### Point defects in crystals that contain vanadium compared by substitution energy and change in volume per atom

The following table gives substitution energy and change in volume per atom for each of 9 point defects in crystals that contain vanadium, as calculated at the PET-OMAD-S level in UPET.

```
crystal    crystal structure                                                               defect  substitution energy (eV)  change in volume (%)
VZn3              Cu3Au type                                           In-doped, cell of 32 atoms                     0.396                   1.7
BiVO4                 I4_1/a                                           Hf-doped, cell of 24 atoms                    -0.891                   1.5
V3Pt                   Pm-3n                                           Nb-doped, cell of 32 atoms                     0.314                   1.2
V                        bcc                                           Ti-doped, cell of 32 atoms                     0.273                   0.7
Hf2V2SiGe               P4mm                                           Mo-doped, cell of 24 atoms                     0.166                   0.6
ZrTiVN3                 P3m1                                            C-doped, cell of 24 atoms                     1.280                   0.5
ZrVC2                 P4/mmm                                            B-doped, cell of 32 atoms                     0.146                   0.4
V6OsGe                  Pm-3                                           Ga-doped, cell of 32 atoms                     0.619                   0.1
TiVSiGe                   Pm  Zn-doped, −0.8% biaxial strain in the (010) plane, cell of 24 atoms                     0.269                  -0.1
```

For these crystals, knowing the change in volume per atom says little about the substitution energy. Among these crystals, C-doped ZrTiVN3 has the highest substitution energy (1.280 eV), while Hf-doped BiVO4 has the lowest (-0.891 eV). The defects are neutral, and their energies refer to atoms exchanged with the pure elements.